The table lists the surface energy and mean nearest-neighbour distance of 6 films that contain ruthenium, all calculated with PET-MAD-S 1.6+D3(BJ) in UPET.

```
crystal,crystal structure,film,surface energy (J/m²),mean nearest-neighbour distance (Å)
RuP3(001),P-1,3.6 Å,1.62,2.2120
RuGe(001),P2_13,4.8 Å,1.91,2.4202
Al4RuOs(100),C2/m,4.2 Å,2.07,2.5722
Ru2SiGe(100),P2_1,9.5 Å,2.41,2.4356
GaRu2P(100),P2_1,14.1 Å,2.65,2.3176
RuSi(001),P2_13,7.0 Å,2.76,2.4193
```

For these crystals, the surface energy and the mean nearest-neighbour distance appear unrelated. The highest surface energy belongs to RuSi(001) (2.76 J/m²), the lowest surface energy to RuP3(001) (1.62 J/m²).